## Change in volume per atom, maximum gap near the Fermi level and distance to the site's neighbours of point defects in crystals that contain cadmium, calculated values

I computed the change in volume per atom, maximum gap near the Fermi level and distance to the site's neighbours for 6 point defects in crystals that contain cadmium with rSCAN, using VASP 6.6.1, and collect the results in the following table.

```
crystal     crystal structure                      defect  change in volume (%)  max. gap near the Fermi level (eV)  mean distance to neighbours (Å)
CdS                       R3m                     14.3% N                  -5.1                               0.214                           2.3553
ZnCdTe2                  P3m1  Se-doped, cell of 36 atoms                  -1.1                               1.212                           2.6188
Mg2ZnCdS4                R-3m                    6.25% Cl                   1.1                               1.828                           2.7790
MgCd6Te6Se                 Cm                    16.7% In                   2.3                               0.479                           2.8344
CdSe                 wurtzite  Bi-doped, cell of 36 atoms                   1.6                               0.288                           2.8422
Cd4Te3Se                P-43m  Bi-doped, cell of 32 atoms                   1.6                               0.695                           2.8465
```

In this table MgCd6Te6Se with 16.7% In has the largest change in volume per atom, 2.3 %, and CdS with 14.3% N the smallest, -5.1 %. Crystals with a larger distance to the site's neighbours mostly have a larger change in volume per atom as well. I note an exception in Bi-doped Cd4Te3Se and MgCd6Te6Se with 16.7% In: Bi-doped Cd4Te3Se has the larger distance to the site's neighbours (2.8465 Å, against 2.8344 Å for MgCd6Te6Se with 16.7% In), while its change in volume per atom of 1.6 % is smaller than the 2.3 % of MgCd6Te6Se with 16.7% In.